# Table of minimum optical phonon frequency and lattice parameter a for crystals of space group Pmm2 that contain carbon

Below are minimum optical phonon frequency and lattice parameter a of 13 crystals of space group Pmm2 that contain carbon. All values were calculated with MACE-MPA-0 using MACE 0.3.16.

| crystal | min. optical phonon at Γ (cm⁻¹) | a (Å) |
|---|---|---|
| TiSnPbC | 38 | 3.32 |
| TiNbW2C4 | 134 | 2.95 |
| TaNbSiC | 70 | 2.86 |
| Cd6B2C3O3 | −91 | 3.38 |
| NbMoSiC | 96 | 2.80 |
| NbVCN | 135 | 2.77 |
| Cu6B2C3O3 | −169 | 2.77 |
| HfSiSnC | 51 | 3.06 |
| NbW2MoC4 | 138 | 2.91 |
| VWC2 | 175 | 2.77 |
| RuPC | −120 | 2.79 |
| TaNbC2 | 85 | 2.89 |
| HfNbW2C4 | 109 | 2.98 |

The minimum optical phonon frequency and the lattice parameter a do not follow each other in any clear way here. A negative frequency in this table is an imaginary frequency. It shows that the crystal is not stable in the structure used here.